Calculated distance to the site's neighbours and substitution energy of sodium-doped crystals

Listed below are the distance to the site's neighbours and substitution energy of 12 sodium-doped crystals. All values were obtained from calculations with PBEsol in VASP.

```
crystal	crystal structure	defect	mean distance to neighbours (Å)	substitution energy (eV)
Cu2ZnSnSe4	I-42m	Na-doped, cell of 32 atoms	2.7138	0.7
ZrHfN2	P-6m2	Na-doped, cell of 36 atoms	2.3509	3.4
InP	zinc blende	Na-doped, cell of 32 atoms	2.6885	2.3
ZrTiMoSi6	P2	Na-doped, cell of 36 atoms	2.7294	4.2
NbW2	cubic Laves	Na-doped, cell of 24 atoms	3.1200	2.7
Sr2TiTaO6	P4/mmm	Na-doped, cell of 40 atoms	2.8434	1.6
MgSnO3	R-3	Na-doped, cell of 40 atoms	2.2875	4.7
BaO2	I4/mmm	Na-doped, cell of 24 atoms	2.7069	4.0
ZnO	wurtzite	Na-doped, cell of 36 atoms	2.1934	1.4
HfTi2N3	P-3m1	Na-doped, cell of 24 atoms	2.2554	2.5
KLaF4	Pmn2_1	Na-doped, cell of 24 atoms	2.3703	0.2
HfTiN	Cmmm	Na-doped, cell of 24 atoms	2.2970	3.4
```

In this set of crystals, the substitution energy shows no clear dependence on the distance to the site's neighbours. Na-doped NbW2 is found to have the largest distance to the site's neighbours in the table (3.1200 Å), while Na-doped ZnO has the smallest (2.1934 Å). For the 3 crystals that contain hafnium, the mean distance to the site's neighbours is 2.3011 Å. For the remaining crystals it is 2.6281 Å. For the defect energies, neutral defects were assumed, and atoms were taken as exchanged with the pure elements.